**Table of ionisation energy, band gap and electron affinity for films that contain oxygen**

The table lists the ionisation energy, band gap and electron affinity of 8 films that contain oxygen, calculated with revPBE in SIESTA. The calculations used crystal structures that had been relaxed with PBE.

| crystal | crystal structure | film | ionisation energy (eV) | band gap (eV) | electron affinity (eV) |
|---|---|---|---|---|---|
| SiGeO4(100) | Cmmm | 6.1 Å | 7.972 | 3.02 | 4.955 |
| HfGeO4(001) | I4_1/a | 10.6 Å | 7.300 | 3.53 | 3.770 |
| TaBiO4(110) | I4_1/amd | 5.3 Å | 7.228 | 3.04 | 4.190 |
| Ga2O3(0001) | R-3c | 9.1 Å | 6.697 | 2.71 | 3.987 |
| SiGeN2O(100) | P2_1 | 14.5 Å | 6.614 | 2.97 | 3.644 |
| Al2O3(0001) | R-3c | 8.8 Å | 6.507 | 4.83 | 1.675 |
| NiWO4(001) | P2/c | 5.0 Å | 6.173 | 0.23 | 5.948 |
| Ta2O5(010) | Cmmm | 13.1 Å | 5.210 | 0.86 | 4.351 |

The band gap tends to decrease as the electron affinity increases: crystals whose electron affinity is larger mostly have a smaller band gap. An exception is SiGeO4(100): its electron affinity is larger than that of Ga2O3(0001) (4.955 eV against 3.987 eV), yet its band gap is larger (3.02 eV against 2.71 eV). TaBiO4(110) and SiGeN2O(100) also depart from the trend. TaBiO4(110) has the larger electron affinity (4.190 eV against 3.644 eV) but the larger band gap (3.04 eV against 2.97 eV).